For 8 crystals of four elements, the density and mean nearest-neighbour distance were computed with PBE+D3 using GPAW 26.7.0, and the results are given in the table. The chemical formula fixes the mean atomic mass, so this quantity requires no calculation.

\begin{tabular}{lrrr}
\hline
crystal & mean atomic mass (u) & density (g/cm³) & mean nearest-neighbour distance (Å) \\
\hline
AlGaInSb3 (P3m1) & 96.1 & 5.1 & 2.71 \\
MgZnSbI (P3m1) & 84.6 & 4.1 & 2.68 \\
In4SbAs2P (Pm) & 95.2 & 5.4 & 2.63 \\
AlIn2SbAs2 (Imm2) & 88.0 & 5.1 & 2.61 \\
Zn3CdTe2Se2 (Cmm2) & 90.2 & 5.6 & 2.54 \\
AlGa2InP4 (P-4m2) & 50.6 & 3.8 & 2.41 \\
In2Cu2SeS3 (C2) & 66.5 & 5.0 & 2.37 \\
AlGaIn2N4 (P-42m) & 47.8 & 6.0 & 1.99 \\
\hline
\end{tabular}

At 6.0 g/cm³, AlGaIn2N4 has the highest density in the table, and AlGa2InP4, at 3.8 g/cm³, has the lowest. No clear relation between the mean nearest-neighbour distance and the density is apparent in this table.